For 14 crystals that contain calcium, the mean nearest-neighbour distance, density and formation energy were calculated with PET-MAD-S 1.6, using UPET. The table collects the results. The mean atomic mass in the table follows from the formula alone and needs no calculation.

| crystal | structure | mean nearest-neighbour distance (Å) | density (g/cm³) | mean atomic mass (u) | formation energy (eV/atom) |
|---|---|---|---|---|---|
| CaC2 | C2/c | 1.6930 | 2.16 | 21 | −0.2049 |
| CaHCl | P6_3/mmc | 2.4659 | 2.49 | 26 | −1.6752 |
| Sr3CaMg8 | P3m1 | 3.3691 | 2.20 | 41 | −0.1278 |
| CaAs2C | R-3m | 2.0627 | 2.86 | 50 | 0.0989 |
| Ca3In | Fm-3m | 3.4697 | 3.03 | 59 | −0.2774 |
| CaScTlN2 | R3m | 2.2722 | 6.58 | 63 | −0.9615 |
| CaY2Se4 | spinel | 2.8320 | 4.12 | 76 | −2.1853 |
| CaAgSb | Pnma | 2.9572 | 5.97 | 90 | −0.8013 |
| CaIn2 | P6_3/mmc | 3.0317 | 5.52 | 90 | −0.5807 |
| Ca2Bi | I4/mmm | 3.2698 | 4.87 | 96 | −0.9216 |
| CaHgAs | P-62m | 2.9587 | 7.29 | 105 | −0.7022 |
| Sr3CaHg2Sn2 | P-4m2 | 3.4121 | 6.31 | 118 | −0.7385 |
| CaAu2Sn2 | C2/m | 2.8422 | 9.10 | 134 | −0.4817 |
| CaAu3 | I4/mmm | 3.0132 | 13.28 | 158 | −0.5657 |

Sorting by formation energy leaves the density without a recognisable pattern. The formation energy ranges from −2.1853 eV/atom for CaY2Se4 to 0.0989 eV/atom for CaAs2C.